For this table we calculated the density, formation energy and mean nearest-neighbour distance of 12 crystals of space group Cm, using PBEsol as implemented in VASP. The mean atomic mass column needs no calculation of its own, since the formula fixes it.

```
crystal        mean atomic mass (u)  density (g/cm³)  formation energy (eV/atom)  mean nearest-neighbour distance (Å)
Al2B3P4N                       22.4             2.43                     -0.1818                                1.856
Si8GeSnPb2                     69.2             4.78                      0.2466                                2.427
Al6Ga4InBSb12                  84.5             4.95                     -0.0349                                2.582
Sn4Se5S3                       80.5             5.30                     -0.3706                                2.635
Mg6Bi3Sb                       89.5             5.48                     -0.2717                                2.920
Ni8Si7Ge                       46.2             6.40                     -0.5598                                2.272
Cu6Te5Se                       91.5             6.64                     -0.0057                                2.494
Al2Co4SiGe3                    53.6             6.90                     -0.4236                                2.337
Hg2TeS                        140.2             7.82                     -0.1399                                2.618
Ta3Nb3AsP5                     87.6             9.23                     -0.9932                                2.517
Zr3Hf5S4                      107.9             9.35                     -1.1310                                2.597
TaWSi2Ge2                      94.4            10.71                     -0.3069                                2.648
```

If you sort by mean nearest-neighbour distance, Mg6Bi3Sb comes out on top with 2.920 Å, while Al2B3P4N sits at the bottom with 1.856 Å. Looking at mean atomic mass and mean nearest-neighbour distance side by side, most crystals with a higher mean atomic mass also show a larger mean nearest-neighbour distance. An example that goes the other way: the mean atomic mass of Cu6Te5Se (91.5 u) is higher than that of Sn4Se5S3 (80.5 u), and still Cu6Te5Se has a smaller mean nearest-neighbour distance, 2.494 Å compared with 2.635 Å.